This table gives calculated static permittivity, volume per atom and density for 6 crystals that contain aluminium. All values come from r2SCAN calculations that we run in the unnamed code.

```
crystal      structure  static relative permittivity  volume per atom (Å³)  density (g/cm³)
Sc4AlInN6         C2/m                          43.1                  11.1              5.1
Al4GaAs4P          R3m                          10.6                  22.4              3.8
AlN        zinc blende                           8.0                  10.4              3.3
AlCuS2           I-42d                           7.9                  18.4              3.5
AlSb          wurtzite                          11.3                  29.5              4.2
Al2Te5            I4/m                          19.2                  33.2              4.9
```

At 5.1 g/cm³, the density of Sc4AlInN6 is the highest density in the table. The lowest density belongs to AlN, with 3.3 g/cm³. Crystals with a higher density tend to have a higher static permittivity as well. The trend breaks for AlCuS2 and AlN. Although the density of AlCuS2 is higher (3.5 g/cm³, compared with 3.3 g/cm³ for AlN), the static permittivity of AlCuS2 is lower (7.9, compared with 8.0).